## Crystals of three elements: effective hole mass and band gap

Calculations with optB88-vdW, run in CP2K 2026.2, provide the effective hole mass and band gap of the 9 crystals of three elements in the table below. Before these calculations, the crystal structures were relaxed with rev-vdW-DF2. The calculations do not produce the mean atomic mass. It follows from the formula.

```
crystal   structure  mean atomic mass (u)  hole mass (mₑ)  band gap (eV)
Al3Ga5N8       Pmm2                    34            0.44            1.9
InBN2          Pmmn                    38            0.32            0.6
Zr2SeS3        P3m1                    60            0.31            0.5
Sn2SeS3        P3m1                    69            0.60            0.6
W4SeS7         P3m1                    87            0.91            0.8
W2SeS3           Cm                    90            0.73            1.0
Sc4GeTe7      P-3m1                    95            0.41            0.5
WMo3Te8        Pmm2                   124            1.30            0.7
WMo3Te8        Imm2                   124            1.30            0.7
```

The effective hole mass and the mean atomic mass tend to rise together: a larger effective hole mass usually comes with a higher mean atomic mass. Compare Al3Ga5N8 with Zr2SeS3: the effective hole mass is 0.44 mₑ for Al3Ga5N8 and 0.31 mₑ for Zr2SeS3, while the mean atomic mass is 34 u and 60 u. So the crystal with the larger effective hole mass here has the lower mean atomic mass.